We report the formation energy, minimum direct gap and volume per atom of 11 crystals of space group P2_1/m. Each value was calculated with PBEsol, as implemented in VASP 6.6.1.

| crystal | formation energy (eV/atom) | minimum direct gap (eV) | volume per atom (Å³) |
|---|---|---|---|
| TaVO5 | −2.605 | 1.74 | 12.8 |
| Ge2SnN4 | −0.042 | 1.16 | 13.7 |
| Sc2InN3 | −1.312 | 1.26 | 11.7 |
| CsPH2O4 | −1.951 | 5.43 | 14.4 |
| Ag3PbP7 | −0.025 | 0.45 | 20.1 |
| SrTiO3 | −3.207 | 4.10 | 16.2 |
| Sc3InN4 | −1.505 | 0.85 | 11.5 |
| MgZnCdO3 | −1.713 | 1.11 | 10.7 |
| SrSn2O3 | −1.793 | 1.79 | 17.1 |
| ZrGeO4 | −2.565 | 3.86 | 11.4 |
| Y2O3 | −3.628 | 2.73 | 13.4 |

Values of the formation energy lie between −3.628 eV/atom, for Y2O3, and −0.025 eV/atom, for Ag3PbP7. The minimum direct gap mostly decreases as the formation energy increases. The trend does not hold for CsPH2O4 and Y2O3. Although the formation energy of CsPH2O4 is higher (−1.951 eV/atom compared with −3.628 eV/atom), its minimum direct gap is larger, at 5.43 eV against 2.73 eV. The formation energy of TaVO5 (−2.605 eV/atom) is close to that of ZrGeO4 (−2.565 eV/atom), whereas their minimum direct gap differs clearly, 1.74 eV compared with 3.86 eV. Averaged over the 7 crystals that contain oxygen, the formation energy is −2.495 eV/atom, against −0.721 eV/atom for the other crystals.